## Table of density of states near the Fermi level and volume per atom for crystals that contain tungsten

The table covers 8 crystals that contain tungsten. Their density of states near the Fermi level and volume per atom were not measured but calculated, using r2SCAN-L as implemented in VASP 6.6.1.

| crystal | DOS within 0.2 eV of the Fermi level (states/eV per atom) | volume per atom (Å³) |
|---|---|---|
| AlWSe4 (Cmmm) | 0.69 | 22.59 |
| AlWS4 (Cmmm) | 0.60 | 18.97 |
| NbW (Cmmm) | 0.71 | 16.92 |
| AlWMo2 (P4_2/mmc) | 0.46 | 15.33 |
| TaWSi2C4 (P3m1) | 0.30 | 11.91 |
| ScWO4 (Cmmm) | 0.31 | 11.70 |
| WN (WC type) | 0.54 | 10.35 |
| AlWO4 (Cmmm) | 0.17 | 9.99 |

Where the density of states near the Fermi level was higher, the volume per atom was mostly larger too. Not every pair followed it. WN had a higher density of states near the Fermi level than TaWSi2C4 (0.54 states/eV per atom against 0.30 states/eV per atom), but a volume per atom of 10.35 Å³, which was smaller than the 11.91 Å³ of TaWSi2C4.